Table of mean nearest-neighbour distance and ionisation energy, sheets that contain indium

The table below lists mean nearest-neighbour distance and ionisation energy for 10 sheets that contain indium, calculated with PBE in GPAW 26.7.0.

| crystal | mean nearest-neighbour distance (Å) | ionisation energy (eV) |
|---|---|---|
| InCuTe2 | 2.81 | 4.692 |
| GaInTe2 | 2.72 | 5.355 |
| InAgI2 | 2.96 | 5.567 |
| In2SeS | 2.61 | 5.583 |
| InGeBiSe4 | 2.74 | 5.664 |
| In4Te2SeS | 2.73 | 5.667 |
| TaInP2Br2 | 2.56 | 5.792 |
| InTeI | 2.78 | 6.163 |
| GaIn2S3 | 2.47 | 6.310 |
| InI3 | 2.96 | 6.431 |

Knowing the mean nearest-neighbour distance of a crystal here tells you little about its ionisation energy.